## Crystals that contain arsenic: density and mean nearest-neighbour distance

So far, 7 crystals that contain arsenic have been calculated with MACE-MPA-0 in MACE, and their density and mean nearest-neighbour distance are listed in the table. Only the mean atomic mass does not come from the calculations, since it follows directly from the formula.

\begin{tabular}{lrrr}
\hline
crystal & mean atomic mass (u) & density (g/cm³) & mean nearest-neighbour distance (Å) \\
\hline
AlIn2Sb2As (F222) & 96 & 6.322 & 2.84 \\
AlGa2InSb3As (Cm) & 90 & 5.052 & 2.62 \\
In2AsP (Cm) & 84 & 4.956 & 2.61 \\
GaIn3As4 (Amm2) & 89 & 5.237 & 2.59 \\
Ga2BiAs (P3m1) & 106 & 6.138 & 2.57 \\
Al2GaBAs4 (P-42m) & 54 & 4.285 & 2.28 \\
NbSb2AsO10 (Amm2) & 41 & 4.183 & 1.86 \\
\hline
\end{tabular}

In general, the mean atomic mass is higher where the density is higher, with some exceptions. For AlIn2Sb2As and Ga2BiAs, things go the other way: AlIn2Sb2As leads in density with 6.322 g/cm³ against 6.138 g/cm³, but its mean atomic mass is lower, at 96 u compared with 106 u. The relation used here is simple: mean atomic mass divided by volume per atom gives the density. In u per Å³ this must be multiplied by 1.6605 to reach g/cm³. Among these crystals, AlIn2Sb2As has the highest density (6.322 g/cm³) and NbSb2AsO10 the lowest (4.183 g/cm³).